## Density, formation energy and volume per atom of crystals of space group Ama2

Listed here are the density, formation energy and volume per atom of 9 crystals of space group Ama2. All values were obtained from PBEsol calculations run in VASP.

```
crystal     density (g/cm³)  formation energy (eV/atom)  volume per atom (Å³)
MgAg2SnTe4             5.52                      -0.257                32.665
In2PbO4                6.52                      -1.338                18.233
MgAg2GeTe4             5.50                      -0.209                31.076
Ga2PbO4                6.47                      -1.732                15.051
NbVN2                  7.56                      -1.292                 9.434
ZnAg2SnS4              4.91                      -0.370                22.344
In2AsP                 5.20                      -0.193                26.770
CuInS2                 4.85                      -0.478                20.770
MgAg2SiTe4             5.29                      -0.128                30.548
```

Of all entries, MgAg2SnTe4 has the largest volume per atom, at 32.665 Å³, while NbVN2 has the smallest volume per atom, at 9.434 Å³. On the whole, volume per atom increases along with formation energy: where the formation energy is higher, the volume per atom is usually larger too.

A counterexample is given by In2AsP and MgAg2SnTe4. Although In2AsP has the higher formation energy (-0.193 eV/atom against -0.257 eV/atom), a smaller volume per atom is obtained for it (26.770 Å³ against 32.665 Å³). A mean volume per atom of 31.430 Å³ is obtained for the 3 crystals that contain tellurium, compared with 18.767 Å³ for the others. A steady increase in volume per atom is seen when one element is replaced by the next one down its group: MgAg2SiTe4 30.548 Å³, MgAg2GeTe4 31.076 Å³, MgAg2SnTe4 32.665 Å³. Whether each of these crystals can be made is not settled by calculations like these, and some exist only on paper.